The values in the table were not taken from experiment but calculated with MACE-MPA-0 in MACE: they gave the elastic constant C44 and formation energy of 12 crystals of space group P-6m2 that contain oxygen.

| crystal | C44 (GPa) | formation energy (eV/atom) |
|---|---|---|
| Al2GaInO6 | 79 | -2.15 |
| KZn4PO3 | 14 | -1.03 |
| Sc2AlGaO6 | 117 | -3.13 |
| YGaIn2O6 | 53 | -2.17 |
| SrCaO2 | 26 | -2.85 |
| Y2AgAuO4 | 13 | -2.38 |
| In2CdSnO6 | 34 | -1.44 |
| Y2CuAgO4 | 14 | -2.46 |
| ScTaCO | 105 | -1.57 |
| AlGaIn2O6 | 100 | -2.15 |
| ZnCdO2 | 43 | -1.21 |
| BaNa2SnO4 | 28 | -1.78 |

Sorting the crystals by elastic constant C44 left their formation energy values in no recognisable order. The 3 crystals that contain aluminium had a mean formation energy of -2.48 eV/atom, against -1.88 eV/atom for the rest. The formation energy was highest for KZn4PO3 and lowest for Sc2AlGaO6, with values of -1.03 eV/atom and -3.13 eV/atom.